Calculated band gap and mean nearest-neighbour distance of crystals that contain oxygen

For this exercise I calculated the band gap and mean nearest-neighbour distance of 16 crystals that contain oxygen with PBEsol, running VASP, and collected the results in the table below. The formula alone fixes the mean atomic mass, so this column does not depend on the calculations.

\begin{tabular}{lrrrr}
\hline
crystal & structure & band gap (eV) & mean atomic mass (u) & mean nearest-neighbour distance (Å) \\
\hline
SiO2 & Pna2\_1 & 5.667 & 20.0 & 1.620 \\
TaAlO4 & C2/c & 3.236 & 45.3 & 1.847 \\
MgZr2PbO6 & R3m & 2.704 & 51.0 & 2.042 \\
Sc2InBiO6 & Cm & 2.394 & 51.0 & 2.099 \\
Zr2N2O & Cc & 1.986 & 45.3 & 2.059 \\
Li2CuAuO2 & Fmmm & 1.165 & 51.1 & 1.914 \\
Na2BiSbO4 & C2 & 0.980 & 55.1 & 2.130 \\
Cd2PbO4 & Pbam & 0.000 & 70.9 & 2.211 \\
MnO2 & Pa-3 & 0.000 & 29.0 & 1.909 \\
PrZnPO & R-3m & 0.000 & 63.3 & 2.354 \\
Zn2AgH3O & P4/mmm & 0.000 & 36.8 & 1.983 \\
Na2TiCrO6 & P4/mmm & 0.000 & 24.2 & 1.995 \\
WMoS3O & Amm2 & 0.000 & 65.3 & 2.192 \\
MgCdSn4O6 & P3m1 & 0.000 & 59.0 & 2.178 \\
LaScTi2O6 & Cm & 0.000 & 37.6 & 2.011 \\
Sr2HfNbO6 & P4/m & 0.000 & 54.3 & 2.146 \\
\hline
\end{tabular}

As a rule, where the mean nearest-neighbour distance is larger, the mean atomic mass is higher too. Among the exceptions I count Na2TiCrO6 and TaAlO4. Here the crystal with the larger mean nearest-neighbour distance, Na2TiCrO6 (1.995 Å against 1.847 Å), has the lower mean atomic mass (24.2 u against 45.3 u).